The table below lists band gaps for 12 crystals of space group C2/m. These are calculated values, obtained with GLLB-SC using GPAW 26.7.0. All structures used here come from an earlier relaxation with PBE+D3(BJ). The mean atomic mass is listed for reference. It is fixed by the formula rather than computed.

| crystal | band gap (eV) | mean atomic mass (u) |
|---|---|---|
| ZnPTe3 | 0.6 | 95.8 |
| ZrHf2TiS8 | 1.0 | 62.7 |
| WMoTe4 | 1.1 | 131.7 |
| Zr2PtSnS8 | 1.1 | 62.7 |
| Sb2S3 | 1.6 | 67.9 |
| Zr2HfS6 | 1.7 | 61.5 |
| ZrHfS4 | 1.7 | 66.3 |
| MgZnS10 | 1.9 | 34.2 |
| ScAuCl4 | 3.0 | 64.0 |
| TeO3 | 4.1 | 43.9 |
| ZnCd2Cl6 | 6.1 | 55.9 |
| YCl3 | 7.8 | 48.8 |

- The band gap is largest for YCl3, with 7.8 eV, and smallest for ZnPTe3, with 0.6 eV.
- Crystals with a higher mean atomic mass tend to have a smaller band gap, though this is a tendency rather than a strict rule.
- Sb2S3 goes against this. Its mean atomic mass is higher than that of ZrHf2TiS8 (67.9 u against 62.7 u), yet its band gap is larger (1.6 eV against 1.0 eV).
- Splitting the table helps here: the 3 crystals that contain chlorine average 5.6 eV in band gap, the others 1.6 eV.